Mean nearest-neighbour distance, surface energy and work function of 7 films that contain gallium, from LDA calculations in CP2K.

| crystal | crystal structure | film | mean nearest-neighbour distance (Å) | surface energy (J/m²) | work function (eV) |
|---|---|---|---|---|---|
| Ga2BSb2As(100) | Imm2 | 5.9 Å | 2.2613 | 0.680 | 4.9 |
| GaInP2(11-20) | R3m | 6.0 Å | 2.3041 | 0.927 | 5.0 |
| Al2GaNi2(11-20) | P3m1 | 6.0 Å | 2.3588 | 1.897 | 4.8 |
| GaAlP2(001) | Pmmn | 7.2 Å | 2.4191 | 0.714 | 5.3 |
| Al2GaAs3(001) | Immm | 16.8 Å | 2.5523 | 0.954 | 4.7 |
| LaGa3Cu(100) | I4mm | 6.4 Å | 2.5718 | 1.336 | 4.1 |
| Al6Ga(100) | C2/m | 4.7 Å | 2.7396 | 1.035 | 4.2 |

Work function ranges from 4.1 eV for LaGa3Cu(100) to 5.3 eV for GaAlP2(001). Where mean nearest-neighbour distance is larger, work function is mostly smaller. An exception is GaAlP2(001): its mean nearest-neighbour distance is larger than that of Ga2BSb2As(100) (2.4191 Å against 2.2613 Å), yet its work function is larger (5.3 eV against 4.9 eV).